# Results for crystals of space group Pna2_1: minimum direct gaps

For 9 crystals of space group Pna2_1, the minimum direct gaps were calculated with GPAW 26.7.0 at the PBE0@PBE level. The results are given in the table. All structures had been relaxed previously, using PBE. Unlike the other quantities, the mean atomic mass follows from the composition alone and was not obtained from the calculations.

```
crystal,mean atomic mass (u),minimum direct gap (eV)
ZnSiN2,30.4,5.6
InAlN2,42.5,3.2
NaGaO2,31.2,5.2
SiO2,20.0,8.2
LiInSe2,69.9,3.1
ZnSnN2,53.0,1.7
LiGaO2,27.2,5.6
MgSiN2,20.1,6.5
ZnGeN2,41.5,3.6
```

The extremes of the minimum direct gap are given by SiO2 with 8.2 eV at the upper end and by ZnSnN2 with 1.7 eV at the lower end. Where the minimum direct gap is larger, the mean atomic mass is mostly lower. A departure from this tendency is seen for LiInSe2 and ZnSnN2. Although the minimum direct gap of LiInSe2 (3.1 eV) is larger than that of ZnSnN2 (1.7 eV), its mean atomic mass is higher, at 69.9 u against 53.0 u. Descending one group in the series ZnSiN2 5.6 eV, ZnGeN2 3.6 eV, ZnSnN2 1.7 eV, with all other elements unchanged, leads to a lower minimum direct gap at each step.